Calculations with PET-OMat-S, carried out in UPET, provide the maximum shift of a host atom and outward shift of the neighbours of the 11 point defects in crystals that contain silicon listed in the table below.

| crystal | crystal structure | defect | max. shift of a host atom (Å) | mean outward shift of neighbours (Å) |
|---|---|---|---|---|
| SiGe2Sn | Cm | Sn vacancy (site 2 of 3), cell of 35 atoms | 2.1 | −0.696 |
| Si5Sn3 | R3m | Si vacancy (site 5 of 5), cell of 31 atoms | 0.4 | −0.189 |
| Si3Ge4Sn | P-43m | Sn vacancy, cell of 31 atoms | 0.4 | −0.413 |
| Si3Ge | Cm | Si vacancy (site 4 of 9), cell of 23 atoms | 0.3 | −0.118 |
| Si5Sn2 | R3m | Si-on-Sn antisite (site 2 of 4), cell of 42 atoms | 0.2 | −0.185 |
| TiNiSi2 | P4/mmm | Si-on-Ni antisite, cell of 32 atoms | 0.2 | 0.047 |
| SiC | P6_3mc | Si vacancy (site 1 of 2), cell of 31 atoms | 0.2 | 0.172 |
| Ni4Si3Ge | Pm | Si vacancy (next to 6 Ni and 2 Si), cell of 31 atoms | 0.1 | 0.045 |
| Si6GeSn | P-42m | Sn-on-Ge antisite, cell of 32 atoms | 0.1 | 0.138 |
| ZrTiSi2 | Pmc2_1 | Si vacancy (next to 2 Si, 3 Ti and 4 Zr), cell of 31 atoms | 0.1 | −0.022 |
| TiVCo2Si2 | Pmn2_1 | Ti-on-V antisite, cell of 24 atoms | 0.0 | 0.013 |

A tendency can be observed for the outward shift of the neighbours to be smaller in crystals whose maximum shift of a host atom is larger, though not without exceptions. The Si vacancy in SiC departs from this tendency: its maximum shift of a host atom is larger than that of the Ti-on-V antisite in TiVCo2Si2 (0.2 Å against 0.0 Å), yet its outward shift of the neighbours is larger (0.172 Å against 0.013 Å). Among the 5 crystals that contain tin, the outward shift of the neighbours averages −0.269 Å, whereas the remaining crystals average 0.023 Å.